A worked example: distance to the site's neighbours and change in volume per atom in point defects in crystals that contain carbon

We calculated the distance to the site's neighbours and change in volume per atom of 8 point defects in crystals that contain carbon with PBEsol, running the calculations in GPAW. The table gathers the results.

| crystal | crystal structure | defect | mean distance to neighbours (Å) | change in volume (%) |
|---|---|---|---|---|
| Si7C | P-4m2 | Mg-doped, cell of 32 atoms | 2.57 | 1.09 |
| HfTaNbC3 | P3m1 | Sc-doped, cell of 24 atoms | 2.27 | 0.52 |
| TaNbC | P3m1 | 25% Pb | 2.56 | 4.02 |
| ZrTaC2 | P-3m1 | Hf-doped, cell of 36 atoms | 2.30 | -0.16 |
| Ti2TaSiC2 | P3m1 | 25% Ga | 2.79 | 0.96 |
| CdCO3 | R-3c | 25% B | 1.37 | 0.01 |
| WMo3C4 | P6_3/mmc | S-doped, cell of 32 atoms | 2.31 | 2.09 |
| Ti3AlC2 | P6_3/mmc | 16.7% Mo | 2.09 | -1.18 |

Sort the rows by change in volume per atom and the distance to the site's neighbours mostly climbs along with it, so a larger change in volume per atom usually means a larger distance to the site's neighbours. TaNbC with 25% Pb and Ti2TaSiC2 with 25% Ga run against this tendency. TaNbC with 25% Pb has the larger change in volume per atom of the two (4.02 % and 0.96 %), while its distance to the site's neighbours is smaller (2.56 Å and 2.79 Å). The largest distance to the site's neighbours belongs to Ti2TaSiC2 with 25% Ga (2.79 Å), the smallest to CdCO3 with 25% B (1.37 Å).